### Calculated values: elastic constant C13, elastic constant C12, formation energy and elastic constant C33 of crystals of space group P-6m2 that contain lead

Calculations with MACE-MPA-0, performed in MACE, provide the elastic constant C13, elastic constant C12, formation energy and elastic constant C33 of the 13 crystals of space group P-6m2 that contain lead shown below.

| crystal | C13 (GPa) | C12 (GPa) | formation energy (eV/atom) | C33 (GPa) |
|---|---|---|---|---|
| MgSc2PbO6 | 93.66 | 188 | -2.496 | 198.03 |
| CaPbO2 | 46.14 | 91 | -1.974 | 222.61 |
| Li2SnPbO4 | 30.13 | 91 | -1.580 | 178.85 |
| Na2SnPbO4 | 19.29 | 80 | -1.475 | 118.82 |
| Hf4ZnPbC2 | 68.68 | 102 | -0.655 | 187.93 |
| Zr4ZnPbC2 | 58.41 | 93 | -0.639 | 149.12 |
| Ti4ZnPbC2 | 85.03 | 117 | -0.591 | 196.74 |
| Nb4ZnPbC2 | 91.27 | 109 | -0.341 | 188.10 |
| V4ZnPbC2 | 111.71 | 109 | -0.265 | 226.46 |
| Ti12TlSnPb2 | 73.09 | 146 | -0.115 | 189.21 |
| Pt4GePb | 125.67 | 207 | -0.072 | 186.86 |
| Fe2SnPb | 47.87 | 82 | 0.191 | 187.35 |
| HgRu4Pb | 109.70 | 188 | 0.736 | 382.26 |

Of the crystals listed, Pt4GePb has the highest elastic constant C13, at 125.67 GPa, and Na2SnPbO4 has the lowest, at 19.29 GPa. There is a general tendency for the elastic constant C12 to be higher when the elastic constant C13 is higher. The tendency does not hold for V4ZnPbC2 and Ti12TlSnPb2: V4ZnPbC2 has the higher elastic constant C13 of the two, 111.71 GPa against 73.09 GPa, but its elastic constant C12, 109 GPa, is lower than that of Ti12TlSnPb2, 146 GPa. For the series Ti4ZnPbC2 85.03 GPa, Zr4ZnPbC2 58.41 GPa, Hf4ZnPbC2 68.68 GPa, whose members differ only in one element taken from successive periods of the same group, the elastic constant C13 changes irregularly from step to step.